GPAW calculations with PBEsol supplied the band gaps of the 16 crystals of space group C2 tabulated below. Relaxed structures served as input, obtained beforehand with PBE. Mean atomic masses in the table come directly from the formulas, not from the calculations. Measured band gaps are usually larger than those calculated with PBEsol.

| crystal | band gap (eV) | mean atomic mass (u) |
|---|---|---|
| LiScAs2O7 | 3.459 | 29 |
| LiGaAs2O7 | 2.501 | 31 |
| TiGe2O6 | 3.972 | 32 |
| SiGe2SnO8 | 2.808 | 35 |
| LaYSi2O7 | 4.656 | 36 |
| Sc3Ga2InN6 | 1.632 | 39 |
| Al8Cu3Rh | 0.000 | 42 |
| Sc3GaIn2N6 | 1.790 | 43 |
| ScInN2 | 1.674 | 47 |
| Al8Ni2PtRu | 0.000 | 52 |
| TiNbSi2Ge2 | 0.000 | 57 |
| HfTaSi2Ge2 | 0.000 | 93 |
| CdHgS2 | 0.698 | 94 |
| GaIn10Sn | 0.000 | 111 |
| HgCdSe2 | 0.334 | 118 |
| GaIn10Pb | 0.000 | 119 |

Crystals with a larger band gap tend to have a lower mean atomic mass. Against the trend, CdHgS2 combines a larger band gap than Al8Cu3Rh (0.698 eV versus 0.000 eV) with a higher mean atomic mass (94 u versus 42 u). Also at odds with the tendency is HgCdSe2 relative to Al8Ni2PtRu. Its band gap (0.334 eV) is larger than that of Al8Ni2PtRu (0.000 eV), and still its mean atomic mass (118 u) is higher than the value for Al8Ni2PtRu (52 u). Among the 5 crystals that contain oxygen, the band gap averages 3.479 eV. The remaining crystals average 0.557 eV.